### Crystals that contain tin compared by minimum optical phonon frequencies

Using LAMMPS 22 Jul 2025 and the rigid-ion Morse method, we computed the minimum optical phonon frequencies for 12 crystals that contain tin, and the table gathers them in one place. Only the mean atomic mass does not come from the calculations, since it is determined by the formula.

```
crystal	structure	mean atomic mass (u)	min. optical phonon at Γ (cm⁻¹)
ZrSi2SnO8	Pm	32.8	-241
SnSiO4	I4_1md	35.1	-213
SrSc2SnO6	R32	39.2	-184
SrCaSn2O6	Fm-3m	46.1	-165
SiSn3O8	P3m1	42.7	-117
Al2SnO5	Pnma	31.6	-95
ZrTiSn2O8	I-4	42.0	-68
BaCaSn2O6	Pmm2	51.1	-63
SnSiO4	C2/c	35.1	-36
Ca2SnO4	Pbam	37.6	93
CoSnO3	R-3	45.1	134
TiNi4SnO8	F-43m	37.8	144
```

There is no evident pattern connecting the minimum optical phonon frequency with the mean atomic mass among these crystals. The 4 crystals that contain silicon have a mean minimum optical phonon frequency of −152 cm⁻¹, while the rest average −26 cm⁻¹. Phonon frequencies are normally positive. When the table shows a negative one, it stands for an imaginary frequency, a sign that the crystal is not stable as built here.